**Results for crystals that contain nitrogen: maximum zone-centre phonon frequency without LO shift, Fermi velocity and band gap**

The maximum zone-centre phonon frequency without LO shift, Fermi velocity and band gap shown here for 16 crystals that contain nitrogen come from r2SCAN calculations run in VASP.

| crystal | structure | max. phonon at Γ, no LO shift (cm⁻¹) | mean Fermi velocity (×10⁵ m/s) | band gap (eV) |
|---|---|---|---|---|
| HfN | NiAs type | 658.22 | 5.5 | 0.000 |
| CsSN | Amm2 | 1063.32 | 3.0 | 0.000 |
| Ti2CN | P-3m1 | 743.96 | 4.1 | 0.000 |
| CoN | zinc blende | 647.95 | 5.0 | 0.000 |
| ThN | rock salt | 359.12 | 7.4 | 0.000 |
| MgN2 | I4/mmm | 1533.23 | 4.5 | 0.000 |
| MoN | WC type | 502.01 | 6.4 | 0.000 |
| BaN2 | I4/mmm | 1606.21 | 5.3 | 0.000 |
| ZrN | rock salt | 488.67 | 10.4 | 0.000 |
| MoN | rock salt | 107.33 | 6.0 | 0.000 |
| ZrCrN2 | P4/mmm | 556.81 | 5.9 | 0.000 |
| CdN2 | P6/mmm | 2375.39 | 3.7 | 0.000 |
| TaN | wurtzite | 660.42 | 2.8 | 0.000 |
| V2CN | P4/mmm | 609.90 | 4.7 | 0.000 |
| ZrTaCN | P4/mmm | 594.56 | 9.1 | 0.000 |
| MoN | NiAs type | 559.81 | 7.2 | 0.000 |

- Crystals with a higher maximum zone-centre phonon frequency without LO shift tend to have a lower Fermi velocity.
- BaN2 and TaN go against the trend. With 1606.21 cm⁻¹ against 660.42 cm⁻¹, BaN2 has the higher maximum zone-centre phonon frequency without LO shift, yet its Fermi velocity of 5.3 ×10⁵ m/s is higher than the 2.8 ×10⁵ m/s of TaN.
- For the 3 crystals that contain molybdenum, the mean maximum zone-centre phonon frequency without LO shift comes to 389.72 cm⁻¹. The remaining crystals average 915.21 cm⁻¹.